## Calculated band gaps of crystals that contain carbon

Calculated values of the band gaps for 7 crystals that contain carbon are summarized below. The calculations used DD-RSH-CAM as implemented in VASP 6.6.1. All structures used here were relaxed beforehand with r2SCAN+D3(BJ). The column for the mean atomic mass is derived from the formula rather than from the calculations.

| crystal | structure | mean atomic mass (u) | band gap (eV) |
|---|---|---|---|
| Te2C | Pbcn | 89 | 1.635 |
| Te2C | R-3c | 89 | 1.878 |
| Se2C | Pbcn | 57 | 3.828 |
| CS2 | R-3c | 25 | 5.242 |
| SnH20Se2C8Cl4 | P2_1/c | 15 | 5.457 |
| CO2 | Pnma | 15 | 12.347 |
| H4CSN2 | Pnma | 10 | 6.300 |

Crystals with a higher mean atomic mass tend to have a smaller band gap, although the trend is not strict. CO2 runs against this trend. Its mean atomic mass is higher than that of H4CSN2 (15 u against 10 u), yet its band gap is larger (12.347 eV against 6.300 eV). Among these crystals, CO2 has the largest band gap, 12.347 eV, and Te2C (Pbcn) the smallest, 1.635 eV.